**Computed Poisson's ratio and longitudinal speed of sound for crystals that contain silicon**

For 13 crystals that contain silicon, the table gives Poisson's ratio and longitudinal speed of sound as calculated with PET-OMat-S in UPET.

| crystal | structure | Poisson's ratio | longitudinal speed of sound (km/s) |
|---|---|---|---|
| Co2Ni6Si3Ge | P3m1 | 0.374 | 5.93 |
| HfCo2Si | P4/mmm | 0.340 | 5.09 |
| CoNi7SiGe7 | Cm | 0.335 | 5.18 |
| HfIrSi2 | Pmma | 0.324 | 4.61 |
| CoNi2PtSi4 | Pm | 0.316 | 5.89 |
| SiGe3Sn2N8 | Pm | 0.312 | 6.81 |
| Ti2NbMoSi8 | Pmm2 | 0.298 | 6.93 |
| V2Mo8Si3Ge3 | C2 | 0.288 | 6.54 |
| Zr3Ti3SiGe2 | P-62m | 0.269 | 6.00 |
| Si2Ge3Sn | P3m1 | 0.231 | 5.00 |
| Hf3TaSiGe | Ama2 | 0.228 | 4.76 |
| SiGe | I2_12_12_1 | 0.207 | 6.10 |
| SiGeS4 | I-4 | 0.206 | 4.10 |

Across the table, the longitudinal speed of sound and the Poisson's ratio vary without a clear connection. The 4 crystals that contain cobalt have a mean Poisson's ratio of 0.341, the others one of 0.263. For Co2Ni6Si3Ge and Zr3Ti3SiGe2, similar values of longitudinal speed of sound, 5.93 km/s and 6.00 km/s, come with distinct values of Poisson's ratio, 0.374 and 0.269. The Poisson's ratio is highest for Co2Ni6Si3Ge (0.374) and lowest for SiGeS4 (0.206).